**Defect formation energy, maximum shift of a host atom and outward shift of the neighbours of point defects in crystals that contain magnesium**

I calculated the defect formation energy, maximum shift of a host atom and outward shift of the neighbours of 12 point defects in crystals that contain magnesium with MACE-MPA-0 in MACE, and the table below lists the results.

| crystal | crystal structure | defect | defect formation energy (eV) | max. shift of a host atom (Å) | mean outward shift of neighbours (Å) |
|---|---|---|---|---|---|
| LiMgBi | half-Heusler | Li-on-Mg antisite, cell of 24 atoms | −0.4 | 0.054 | −0.038 |
| Li3Mg3Hg2 | P-6m2 | Li-on-Mg antisite, cell of 24 atoms | −0.2 | 0.068 | −0.031 |
| MgCdSe2 | I-42d | Cd-on-Mg antisite, cell of 32 atoms | 1.3 | 0.083 | 0.082 |
| MgZnCd2Se4 | I-4 | Cd vacancy (site 2 of 2), cell of 31 atoms | 2.2 | 0.168 | −0.158 |
| Mg2Zn3O5 | R3m | Zn-on-Mg antisite (site 2 of 2), cell of 30 atoms | 2.3 | 0.036 | 0.021 |
| Mg2ZnO3 | C2/m | Zn-on-Mg antisite, −1% biaxial strain in the (11-20) plane, cell of 24 atoms | 2.8 | 0.035 | 0.029 |
| MgZn2Te3 | Cm | Te vacancy (site 1 of 6), cell of 35 atoms | 3.1 | 1.473 | 0.078 |
| MgZnCdO3 | Imm2 | Cd vacancy, cell of 29 atoms | 3.6 | 0.146 | 0.115 |
| MgZnH4O4 | – | O vacancy (3-fold site), sheet, cell of 19 atoms | 4.3 | 1.075 | −1.058 |
| MgZn5O6 | P3m1 | O vacancy (site 4 of 6), cell of 35 atoms | 4.3 | 0.327 | −0.230 |
| Mg3CdO4 | Pm | O vacancy (site 3 of 4), cell of 31 atoms | 5.0 | 0.550 | −0.006 |
| MgH2SeO5 | C2/c | Se-on-Mg antisite, cell of 36 atoms | 7.6 | 0.507 | 0.179 |

As a rule, a larger maximum shift of a host atom goes with a higher defect formation energy in this table. Compare the Li-on-Mg antisite in Li3Mg3Hg2 with the Zn-on-Mg antisite in Mg2ZnO3: the first has the larger maximum shift of a host atom (0.068 Å against 0.035 Å) and still the lower defect formation energy (−0.2 eV against 2.8 eV). The defect energies are for neutral defects, with atoms exchanged with the pure elements.